What we had here were 10 films with (11-20) faces, and for each of them we calculated the mean nearest-neighbour distance and band gap with PBE, using GPAW.

<table>
<tr><th>crystal</th><th>crystal structure</th><th>film</th><th>mean nearest-neighbour distance (Å)</th><th>band gap (eV)</th></tr>
<tr><td>CaAlSi(11-20)</td><td>P-6m2</td><td>12.6 Å</td><td>2.698</td><td>0.00</td></tr>
<tr><td>Al2InAs3(11-20)</td><td>P3m1</td><td>6.2 Å</td><td>2.499</td><td>0.46</td></tr>
<tr><td>TaSiC2(11-20)</td><td>R3m</td><td>4.8 Å</td><td>1.900</td><td>0.00</td></tr>
<tr><td>TaC(11-20)</td><td>–</td><td>8 Å, Ta at the surface</td><td>2.155</td><td>0.00</td></tr>
<tr><td>Y2C(11-20)</td><td>–</td><td>7 Å, Y at the surface</td><td>2.291</td><td>0.00</td></tr>
<tr><td>Cd2SeS(11-20)</td><td>P3m1</td><td>4.3 Å</td><td>2.508</td><td>2.21</td></tr>
<tr><td>AuSbTe2(11-20)</td><td>R3m</td><td>6.2 Å</td><td>2.797</td><td>0.00</td></tr>
<tr><td>TaNbC(11-20)</td><td>P3m1</td><td>6.3 Å</td><td>2.117</td><td>0.00</td></tr>
<tr><td>Cs2GaAgCl6(11-20)</td><td>P-3m1</td><td>11.1 Å</td><td>2.617</td><td>2.18</td></tr>
<tr><td>Ge2SnPb(11-20)</td><td>R3m</td><td>8.9 Å</td><td>2.715</td><td>0.00</td></tr>
</table>

Here mean nearest-neighbour distance did not follow band gap in either direction in any clear way. The largest mean nearest-neighbour distance in the table belonged to AuSbTe2(11-20) (2.797 Å), and the smallest mean nearest-neighbour distance belonged to TaSiC2(11-20) (1.900 Å).